Table: maximum zone-centre phonon frequency without LO shift, lattice parameter b, minimum optical phonon frequency and lattice parameter a of crystals of space group Immm that contain nitrogen

The following table covers 10 crystals of space group Immm that contain nitrogen. It shows their calculated maximum zone-centre phonon frequency without LO shift, lattice parameter b, minimum optical phonon frequency and lattice parameter a, obtained with SevenNet-0 in SevenNet 0.13.0.

| crystal | max. phonon at Γ, no LO shift (cm⁻¹) | b (Å) | min. optical phonon at Γ (cm⁻¹) | a (Å) |
|---|---|---|---|---|
| Gd2TiN3 | 475 | 4.776 | -277.5 | 3.31 |
| Hf2Nb2WN5 | 616 | 4.461 | -201.2 | 3.27 |
| Zr4NbN5 | 446 | 4.588 | -98.4 | 3.25 |
| Sc3In2N5 | 534 | 4.609 | 110.8 | 3.25 |
| Zr4TiN5 | 504 | 4.560 | 111.0 | 3.23 |
| ZrHf2Nb2N5 | 522 | 4.527 | -159.9 | 3.19 |
| YSc2Al2N5 | 729 | 4.563 | -231.3 | 3.12 |
| HfMo2N3 | 542 | 4.322 | -146.1 | 3.05 |
| Al3In2N5 | 631 | 4.497 | -278.5 | 3.05 |
| YSc2B2N5 | 813 | 4.655 | -535.3 | 2.82 |

The largest lattice parameter a in this set belongs to Gd2TiN3, and the smallest lattice parameter a belongs to YSc2B2N5. Their values are 3.31 Å and 2.82 Å. On the whole, a higher maximum zone-centre phonon frequency without LO shift goes with a smaller lattice parameter a in this table. A few crystals may not follow this. Not every pair fits. Compare Hf2Nb2WN5 (maximum zone-centre phonon frequency without LO shift 616 cm⁻¹, lattice parameter a 3.27 Å) with Zr4TiN5 (maximum zone-centre phonon frequency without LO shift 504 cm⁻¹, lattice parameter a 3.23 Å). The maximum zone-centre phonon frequency without LO shift is higher for Hf2Nb2WN5, and yet the lattice parameter a is larger. For the lattice parameter a, a mean of 3.06 Å holds for the 3 crystals that contain scandium, and a mean of 3.19 Å for the others.

Some frequencies in the table are negative. By convention, these are imaginary frequencies, and they show that the structure is not stable in the form given here.